Listed below are the substitution energy and gap between filled and empty levels of 11 point defects in crystals that contain barium. The numbers come from calculations with PBE as the method and VASP as the code.

| crystal | crystal structure | defect | substitution energy (eV) | gap between filled and empty levels (eV) |
|---|---|---|---|---|
| BaLaGaO4 | P2_12_12_1 | Al-doped, cell of 28 atoms | -2.82 | 4.0 |
| Ba2HfTiO6 | P4/mmm | V-doped, cell of 40 atoms | 2.54 | 0.0 |
| BaZrO3 | I4/mcm | Sc-doped, cell of 30 atoms | 2.43 | 0.0 |
| Ba2SnO4 | I4/mmm | In-doped, cell of 35 atoms | 2.20 | 0.0 |
| BaPbSeS | R3m | Ca-doped, cell of 28 atoms | 0.04 | 1.7 |
| Ba2SrTi3O9 | P3m1 | Bi-doped, cell of 30 atoms | 7.55 | 0.1 |
| Ba3Zr2HfO9 | P4/mmm | Sr-doped, cell of 30 atoms | 0.07 | 3.4 |
| Ba2ZrTiO6 | P4mm | Hf-doped, cell of 40 atoms | -0.40 | 2.3 |
| BaZr2PbO6 | Pmm2 | Sr-doped, cell of 40 atoms | 0.04 | 3.4 |
| Ba2LaNbO6 | C2/m | F-doped, cell of 30 atoms | 0.18 | 0.0 |
| BaCaTi2O6 | Pmm2 | Sr-doped, cell of 40 atoms | -0.12 | 2.0 |

The substitution energy and the gap between filled and empty levels move mostly in opposite directions: a higher substitution energy usually goes with a smaller gap between filled and empty levels. Bi-doped Ba2SrTi3O9 and In-doped Ba2SnO4 go against this tendency: Bi-doped Ba2SrTi3O9 has the higher substitution energy (7.55 eV against 2.20 eV), yet its gap between filled and empty levels is larger, 0.1 eV against 0.0 eV. Likewise, the substitution energy of Sr-doped Ba3Zr2HfO9 is higher than that of Sr-doped BaCaTi2O6, with 0.07 eV against -0.12 eV, while the gap between filled and empty levels of Sr-doped Ba3Zr2HfO9 is larger, at 3.4 eV against 2.0 eV.

The energies listed are for neutral defects, where atoms are exchanged with the pure elements.